The following table holds surface energy, density of states near the Fermi level and work function of 12 films that contain carbon, as computed with PBE in Quantum ESPRESSO 7.5.

| crystal | crystal structure | film | surface energy (J/m²) | DOS within 0.2 eV of the Fermi level (states/eV per atom) | work function (eV) |
|---|---|---|---|---|---|
| ZrC(110) | rock salt | 6.7 Å | 3.1 | 0.28 | 3.03 |
| Zr4C3N(11-20) | R-3m | 8.3 Å | 3.1 | 0.30 | 3.33 |
| NbC(110) | zinc blende | 6.8 Å | 1.9 | 0.33 | 3.93 |
| Ti2CN(11-20) | R-3m | 7.6 Å | 3.1 | 0.35 | 3.64 |
| ZrTaC2(10-10) | R-3m | 3.7 Å | 2.8 | 0.36 | 3.16 |
| TaNb2C3(001) | I4/mmm | 6.7 Å | 1.5 | 0.38 | 3.42 |
| NbMoCN(11-20) | P3m1 | 7.3 Å | 2.5 | 0.42 | 3.74 |
| TaSiC2(11-20) | P6_3mc | 4.8 Å | 1.9 | 0.44 | 4.20 |
| Ti5C2N3(100) | C2/m | 17.5 Å | 3.8 | 0.44 | 4.19 |
| Pd2BC2(110) | I4/mmm | 4.1 Å | 0.9 | 0.50 | 4.86 |
| Ta2VC3(001) | Immm | 18.6 Å | 3.5 | 0.52 | 3.98 |
| WMoC(010) | P2_12_12 | 10.5 Å | 3.3 | 0.70 | 3.76 |

The table shows the density of states near the Fermi level mostly following the work function: larger work function, higher density of states near the Fermi level. TaSiC2(11-20) and WMoC(010) do not fit the tendency. With the larger work function (4.20 eV against 3.76 eV), TaSiC2(11-20) still has the lower density of states near the Fermi level (0.44 states/eV per atom against 0.70 states/eV per atom). Likewise, the comparison of NbC(110) with TaNb2C3(001) runs against the tendency. NbC(110) has the larger work function, 3.93 eV compared with 3.42 eV, but its density of states near the Fermi level of 0.33 states/eV per atom is lower than the 0.38 states/eV per atom we compute for TaNb2C3(001). For the work function, Pd2BC2(110) leads the table with 4.86 eV, and ZrC(110) comes last with 3.03 eV. We split the table: 3 crystals contain zirconium and average 3.17 eV for the work function, the remaining ones 3.97 eV. The work function hardly separates NbC(110) (3.93 eV) from Ta2VC3(001) (3.98 eV). The density of states near the Fermi level does, with 0.33 states/eV per atom against 0.52 states/eV per atom.